All values in the table below are results of calculations with PBEsol in GPAW 26.7.0. They give the substitution energy and distance to the site's neighbours of 17 arsenic-doped crystals that contain germanium.

| crystal | crystal structure | defect | substitution energy (eV) | mean distance to neighbours (Å) |
|---|---|---|---|---|
| GeBi2Te2S2 | – | As-doped, sheet, cell of 28 atoms | 1.14 | 2.96 |
| GeTe | R3m | As-doped, +1% biaxial strain in the (0001) plane, cell of 32 atoms | 0.62 | 2.80 |
| Si4Ge5Sn | Imm2 | As-doped, cell of 30 atoms | 0.61 | 2.46 |
| Si3Ge7 | R3m | As-doped, cell of 30 atoms | 0.55 | 2.49 |
| SiGe2 | P3m1 | As-doped, cell of 36 atoms | 0.54 | 2.51 |
| Si3Ge5 | Cm | As-doped, cell of 32 atoms | 0.52 | 2.49 |
| SiGe | wurtzite | As-doped, cell of 36 atoms | 0.50 | 2.44 |
| Si4Ge3 | Imm2 | As-doped, cell of 28 atoms | 0.46 | 2.44 |
| RuGe | P2_13 | As-doped, cell of 32 atoms | 0.42 | 2.79 |
| Si2Ge | P3m1 | As-doped, cell of 24 atoms | 0.40 | 2.47 |
| Si5Ge3 | R3m | As-doped, cell of 32 atoms | 0.40 | 2.44 |
| CoGe | P2_13 | As-doped, cell of 32 atoms | 0.39 | 2.63 |
| SiGe5 | P3m1 | As-doped, cell of 36 atoms | 0.38 | 2.52 |
| Si3Ge | Amm2 | As-doped, +0.75% biaxial strain in the (11-20) plane, cell of 32 atoms | 0.35 | 2.44 |
| SiGe7 | P3m1 | As-doped, cell of 32 atoms | 0.28 | 2.52 |
| Ge7Sn | Cm | As-doped, cell of 32 atoms | 0.14 | 2.54 |
| CdGeP2 | I-42d | As-doped, cell of 32 atoms | 0.13 | 2.51 |

Averaged over the 11 crystals that contain silicon, the distance to the site's neighbours is 2.47 Å, compared with 2.71 Å for the others. The substitution energy gives no reliable indication of the distance to the site's neighbours in this set. Only neutral defects are treated, and the pure elements serve as the source and sink of the exchanged atoms.